Here we turn to 14 films with (110) faces, whose mean nearest-neighbour distance and surface energy were calculated with SevenNet-l3i5. All calculations were made in SevenNet 0.13.0, and the table below sets out the results.

| crystal | crystal structure | film | mean nearest-neighbour distance (Å) | surface energy (J/m²) |
|---|---|---|---|---|
| BN(110) | zinc blende | 7.6 Å | 1.5135 | 2.198 |
| NbC(110) | zinc blende | 8.6 Å | 2.0593 | 1.657 |
| TiNiSi(110) | half-Heusler | 9.8 Å | 2.3636 | 1.901 |
| FeCo2Ni(110) | P4/mmm | 3.5 Å | 2.3849 | 1.631 |
| TaNiSi(110) | half-Heusler | 4.0 Å | 2.3926 | 1.926 |
| AlCo(110) | CsCl type | 10.0 Å | 2.4227 | 1.827 |
| CoNi(110) | P4/mmm | 10.3 Å | 2.4399 | 2.545 |
| Al2CoNi(110) | P4/mmm | 6.0 Å | 2.4400 | 1.611 |
| CrSi2(110) | I4/mmm | 10.8 Å | 2.4502 | 1.636 |
| TiCuRu2(110) | P4/mmm | 6.5 Å | 2.5583 | 2.309 |
| NiRu(110) | P4/mmm | 12.8 Å | 2.5755 | 2.246 |
| Ru(110) | fcc | 8.0 Å | 2.6539 | 2.986 |
| LiGaAg2(110) | Heusler | 4.5 Å | 2.7825 | 0.622 |
| CsNaAu2(110) | P4/mmm | 11.1 Å | 3.1010 | 0.118 |

The surface energy spans a range from 0.118 J/m² for CsNaAu2(110) up to 2.986 J/m² for Ru(110). Between the surface energy and the mean nearest-neighbour distance no clear relation can be seen in this table. The 3 crystals that contain ruthenium have a mean surface energy of 2.514 J/m², the others one of 1.607 J/m².